# Bulk moduli across crystals with the antifluorite structure

This page collects 6 crystals with the antifluorite structure together with their bulk moduli, which we calculated with HSE06 using the unnamed code. Unlike the other columns, the mean atomic mass comes straight from the formula rather than from the calculations.

| crystal | mean atomic mass (u) | bulk modulus (GPa) |
|---|---|---|
| K2O | 31.40 | 31 |
| Li2Te | 47.16 | 27 |
| Na2Te | 57.86 | 20 |
| K2S | 36.75 | 20 |
| Rb2S | 67.67 | 17 |
| K2Te | 68.60 | 14 |

Sorting the table by bulk modulus shows the mean atomic mass mostly falling, so crystals with a higher bulk modulus usually have a lower mean atomic mass. One exception to this is Li2Te, which has a higher bulk modulus than K2S (27 GPa against 20 GPa), yet its mean atomic mass of 47.16 u is higher than the 36.75 u of K2S.